## Crystals of space group Imm2: mean nearest-neighbour distance and formation energy

Below are 6 crystals of space group Imm2. We calculated their mean nearest-neighbour distance and formation energy with PET-OMat-S, using UPET 0.3.1.

```
crystal    mean nearest-neighbour distance (Å)  formation energy (eV/atom)
AlGa2P3                                  2.382                     -0.4899
Al2GaAs2P                                2.418                     -0.4633
MgCd2SeS2                                2.522                     -0.8708
AlIn4AsP4                                2.538                     -0.2936
GaIn4Sb5                                 2.803                     -0.1122
HfTi3                                    2.917                      0.0362
```

Crystals with a higher formation energy tend to have a larger mean nearest-neighbour distance as well. Take AlGa2P3 and MgCd2SeS2. The formation energy of AlGa2P3 is higher (-0.4899 eV/atom vs. -0.8708 eV/atom), but its mean nearest-neighbour distance is smaller (2.382 Å vs. 2.522 Å). This goes against the trend.

Whether all of these crystals can be made is not clear from these calculations. Some of them exist only on paper.